This memo reports substitution energy and density of states near the Fermi level for 6 hafnium-doped crystals. All values come from PBE calculations in Quantum ESPRESSO 7.5.

\begin{tabular}{lrrrr}
\hline
crystal & crystal structure & defect & substitution energy (eV) & DOS within 0.4 eV of the Fermi level (states/eV per atom) \\
\hline
KIn4 & I4/mmm & Hf-doped, cell of 25 atoms & 2.19 & 0.457 \\
Zr3Ti2Si3 & P6\_3/mcm & Hf-doped, cell of 32 atoms & 0.10 & 0.602 \\
Zr2TiN3 & P2/m & Hf-doped, cell of 24 atoms & 0.05 & 0.391 \\
ZrB2 & P6/mmm & Hf-doped, cell of 24 atoms & 0.04 & 0.095 \\
ZrN & I4/mmm & Hf-doped, −0.75\% biaxial strain in the (001) plane, cell of 32 atoms & 0.01 & 0.317 \\
TaB2 & P6/mmm & Hf-doped, +0.75\% biaxial strain in the (0001) plane, cell of 24 atoms & -1.11 & 0.311 \\
\hline
\end{tabular}

The substitution energy ranges from −1.11 eV for Hf-doped TaB2 up to 2.19 eV for Hf-doped KIn4. In general, where the density of states near the Fermi level is higher, the substitution energy is higher too. The trend fails for Hf-doped Zr3Ti2Si3 against Hf-doped KIn4: Hf-doped Zr3Ti2Si3 leads in density of states near the Fermi level (0.602 states/eV per atom against 0.457 states/eV per atom), but its substitution energy is lower (0.10 eV against 2.19 eV). The defects carry no charge. Their energies assume that atoms are exchanged with the pure elements.